Density of states near the Fermi level, Young's modulus, Fermi velocity and lattice parameter a across crystals with the fcc structure

The table below lists density of states near the Fermi level, Young's modulus, Fermi velocity and lattice parameter a for 7 crystals with the fcc structure. All values were calculated with WC in GPAW.

| crystal | DOS within 0.2 eV of the Fermi level (states/eV per atom) | Young's modulus (GPa) | mean Fermi velocity (×10⁵ m/s) | a (Å) |
|---|---|---|---|---|
| Pt | 1.836 | 188.4 | 4.2 | 3.93 |
| Ti | 1.649 | 99.1 | 3.6 | 4.05 |
| Ni | 1.638 | 272.8 | 2.9 | 3.47 |
| Hf | 1.448 | 123.3 | 4.7 | 4.43 |
| Rh | 1.315 | 415.8 | 6.0 | 3.80 |
| Co | 1.149 | 294.0 | 3.7 | 3.48 |
| Li | 0.499 | 14.6 | 8.0 | 4.35 |

The Young's modulus ranges from 14.6 GPa for Li to 415.8 GPa for Rh. Crystals with a higher Young's modulus mostly have a smaller lattice parameter a. It is a tendency, not a strict rule. Rh is one case that doesn't fit. Its Young's modulus of 415.8 GPa is higher than the 272.8 GPa of Ni. Its lattice parameter a of 3.80 Å is larger than the 3.47 Å of Ni.